The following table lists 15 crystals that contain bromine together with their volume per atom and effective electron mass, values that were obtained from PBE calculations carried out in VASP. Unlike the other columns, the mean atomic mass is not calculated but simply follows from the formula of each crystal.

```
crystal               volume per atom (Å³)  mean atomic mass (u)  electron mass (mₑ)
Ag6TeSBr2 (C2)                        25.4                 96.67               0.105
Tl3PBr6 (Fm-3m)                       36.1                112.35               0.140
Cs2Au2I3Br3 (Fmm2)                    41.0                128.02               0.229
Mg2AsBr (R-3m)                        23.3                 50.86               0.283
Li2AgBr3 (C2/m)                       22.6                 60.24               0.322
K2SnBr6 (Fm-3m)                       35.5                 75.15               0.351
K3I2Br (P-3m1)                        43.4                 75.17               0.363
K2SeBr6 (Fm-3m)                       33.9                 70.73               0.391
Cs2Sr2Br3Cl3 (P-4m2)                  40.7                 78.71               0.396
K2PbBr6 (P4/mnc)                      36.3                 84.98               0.427
CsAu2Br3 (Cmcm)                       36.4                127.76               0.435
CsRbSnI4Br2 (Cm)                      45.3                111.61               0.436
CsTl3Pb4Br12 (Pm)                     38.4                126.68               0.478
Li6BrF5 (P2/m)                        11.3                 18.04               0.723
CsRbPtBr3Cl3 (R3m)                    33.8                 84.39               0.784
```

The effective electron mass offers little guidance as to the volume per atom here, since the two show no clear connection across the table. Of all the crystals listed, CsRbPtBr3Cl3 shows the largest effective electron mass (0.784 mₑ), while the smallest effective electron mass belongs to Ag6TeSBr2 (0.105 mₑ). As is usual for PBE, the volumes come out slightly too large, and the densities correspondingly slightly too low. Whether all of these crystals can be prepared is not something these calculations reveal, and several of them exist so far only on paper.